Results for crystals of four elements: mean nearest-neighbour distance and formation energy

We calculate the mean nearest-neighbour distance and formation energy of 11 crystals of four elements with r2SCAN, using VASP, and collect the values in the table below. The formula alone fixes the mean atomic mass, so this column is not a calculated result.

| crystal | mean atomic mass (u) | mean nearest-neighbour distance (Å) | formation energy (eV/atom) |
|---|---|---|---|
| B5SbP2N2 (R3m) | 26.6 | 1.7755 | 0.14 |
| TaNb3Bi2As2 (Pmm2) | 128.4 | 2.7084 | −0.15 |
| Li3AgPd2H4 (Amm2) | 34.6 | 1.8088 | −0.34 |
| TiNbV2Si8 (Pmm2) | 38.9 | 2.4754 | −0.36 |
| Be3Pb3Se4S2 (P4mm) | 85.7 | 2.3181 | −0.37 |
| TaCr2CN2 (P3m1) | 54.2 | 2.0708 | −0.43 |
| PtRuSiGe (Pm) | 99.2 | 2.4472 | −0.54 |
| Sc3InB2N6 (C2) | 29.6 | 1.7372 | −0.90 |
| ScAgTeS (I2_12_12_1) | 78.1 | 2.5729 | −1.03 |
| BaNbAl2O6 (I-42m) | 38.0 | 2.0169 | −2.83 |
| NaLaNb2O6 (P4/mmm) | 44.4 | 2.1586 | −3.00 |

The largest mean nearest-neighbour distance belongs to TaNb3Bi2As2 (2.7084 Å), the smallest to Sc3InB2N6 (1.7372 Å). Where the mean nearest-neighbour distance is larger, the mean atomic mass is mostly higher too. Counter to this tendency, the mean atomic mass of TiNbV2Si8 (38.9 u) is lower than that of Be3Pb3Se4S2 (85.7 u), even though the mean nearest-neighbour distance of TiNbV2Si8 is larger (2.4754 Å vs 2.3181 Å).